Computed minimum optical phonon frequency, volume per atom and longitudinal speed of sound for crystals of space group C2/m

Here are 10 crystals of space group C2/m, each with its minimum optical phonon frequency, volume per atom and longitudinal speed of sound. The numbers come from calculations with SevenNet-l3i5, run in SevenNet.

\begin{tabular}{lrrr}
\hline
crystal & min. optical phonon at Γ (cm⁻¹) & volume per atom (Å³) & longitudinal speed of sound (km/s) \\
\hline
NbWSi2Ge2 & 123.5 & 14.991 & 5.9 \\
AlInCu2O4 & 102.1 & 12.180 & 6.2 \\
CrCo2Se4 & 90.9 & 17.461 & 4.5 \\
Co4Ir & 86.5 & 11.675 & 5.3 \\
Sc5Al2As7 & 80.2 & 20.146 & 5.2 \\
Zr3Hf2O10 & 71.3 & 11.190 & 6.9 \\
ZrHf2NbO8 & 67.1 & 12.781 & 6.5 \\
Hf3VO8 & 66.5 & 12.114 & 6.3 \\
TaGa6W & 50.8 & 15.515 & 4.0 \\
La2ScInO6 & 47.0 & 14.077 & 5.9 \\
\hline
\end{tabular}

There is no clear link between the minimum optical phonon frequency and the volume per atom in these crystals. The minimum optical phonon frequency is highest for NbWSi2Ge2 (123.5 cm⁻¹) and lowest for La2ScInO6 (47.0 cm⁻¹).